### Films with (101) faces: computed density of states near the Fermi level and work function

For 7 films with (101) faces, density of states near the Fermi level and work function were calculated with AM05 in SIESTA. The table sums up what came out. We did not relax the structures in this step. That had already been done with PBE.

| crystal | crystal structure | film | DOS within 0.2 eV of the Fermi level (states/eV per atom) | work function (eV) |
|---|---|---|---|---|
| NiRu(101) | P4/mmm | 4.2 Å | 1.481 | 5.02 |
| NbNiSi(101) | P4_2/mmc | 13.2 Å | 0.882 | 3.12 |
| BaMn2As2(101) | I4/mmm | 3.7 Å | 0.772 | 3.40 |
| CuO(101) | – | 8 Å, O at the surface | 0.700 | 5.36 |
| Cu3SeO2(101) | – | 8 Å, Se at the surface | 0.503 | 4.97 |
| Cu3SO2(101) | – | 8 Å, S at the surface | 0.489 | 5.32 |
| WSi2(101) | I4/mmm | 14.9 Å | 0.371 | 4.92 |

There is no obvious pattern connecting density of states near the Fermi level with work function in the table. Averaged over the 3 crystals that contain oxygen, the work function is 5.22 eV. The others average 4.12 eV.